## Crystals that contain magnesium: elastic constant C33, formation energy and elastic constant C13

For 10 crystals that contain magnesium, the table gives elastic constant C33, formation energy and elastic constant C13. The values come from MACE-MPA-0 calculations that I run in MACE.

```
crystal	C33 (GPa)	formation energy (eV/atom)	C13 (GPa)
Li2MgPb (P6_3/mmc)	59	-0.2127	5.16
Li2Mg4CoAu (R-3m)	99	-0.1872	19.78
MgPbSeC (R3m)	93	0.4957	20.42
Mg2Zn3CdTe6 (P3m1)	75	-0.6181	23.82
Mg2Cd4Se3S3 (P3m1)	76	-0.8556	31.41
MgZn5Se6 (R3)	96	-0.8073	32.23
Mg3Cd5SeS7 (P3m1)	82	-0.9265	34.37
Mg2SeS (R-3m)	131	-1.3231	37.44
Mg4ZnSe5 (I4/m)	117	-1.0767	37.81
Mg5Hg2O7 (R-3m)	256	-2.0369	77.35
```

The formation energy ranges from -2.0369 eV/atom for Mg5Hg2O7 up to 0.4957 eV/atom for MgPbSeC. The elastic constant C13 and the formation energy mostly run against each other. A higher elastic constant C13 usually comes with a lower formation energy. Compare MgPbSeC with Li2MgPb. The elastic constant C13 is 20.42 GPa for MgPbSeC and 5.16 GPa for Li2MgPb. The formation energy is 0.4957 eV/atom and -0.2127 eV/atom. So MgPbSeC has the higher elastic constant C13 and yet the higher formation energy.